### Table of lattice parameter c and formation energy for crystals of space group I4_1md that contain nitrogen

The lattice parameter c and formation energy of 7 crystals of space group I4_1md that contain nitrogen are given below. These values come from calculations with MACE-MPA-0 in MACE. One column is not a calculated result. The mean atomic mass follows from the formula of each crystal.

```
crystal,mean atomic mass (u),c (Å),formation energy (eV/atom)
NbNO,40.97,10.0854,-1.68
NbN,53.46,10.3958,-0.99
TaN,97.48,10.4176,-0.99
TiMoN,52.61,8.2837,-0.88
TiSiN,29.99,7.9093,-0.59
VMoN,53.63,7.8829,-0.53
WMoN,97.93,8.1857,-0.20
```

A tendency appears when we sort by the formation energy. As the formation energy becomes higher, the lattice parameter c mostly becomes smaller. TaN and NbNO run against this tendency. Although TaN has the higher formation energy (−0.99 eV/atom, compared with −1.68 eV/atom for NbNO), its lattice parameter c of 10.4176 Å is larger than the 10.0854 Å of NbNO.